## Crystals of space group I-42m that contain bismuth: lattice parameter a and formation energy

We compute the lattice parameter a and formation energy of 9 crystals of space group I-42m that contain bismuth with PBE, using VASP, and collect the results in the table. The mean atomic mass does not come from the calculations but follows from the formula.

| crystal | a (Å) | mean atomic mass (u) | formation energy (eV/atom) |
|---|---|---|---|
| YAl2BiO6 | 5.298 | 44.8 | -2.66 |
| LaAl2BiO6 | 5.371 | 49.8 | -2.69 |
| LaSc2BiO6 | 5.728 | 53.4 | -2.86 |
| CrBi2O6 | 4.229 | 62.9 | -1.47 |
| Al8Bi2SbAs5 | 5.960 | 70.6 | -0.26 |
| Al4BiSb2As | 6.151 | 79.4 | -0.16 |
| Li3BiTe4 | 6.583 | 92.5 | -0.48 |
| Ba4Fe2CuBi8 | 6.601 | 159.8 | -0.36 |
| La4NiCu2Bi8 | 6.563 | 160.9 | -0.59 |

Crystals with a higher mean atomic mass mostly have a larger lattice parameter a as well. CrBi2O6 and LaAl2BiO6 run against this tendency: CrBi2O6 has the higher mean atomic mass of the two (62.9 u against 49.8 u), yet its lattice parameter a, 4.229 Å, is smaller than that of LaAl2BiO6, 5.371 Å. The lattice parameter a ranges from 4.229 Å for CrBi2O6 to 6.601 Å for Ba4Fe2CuBi8.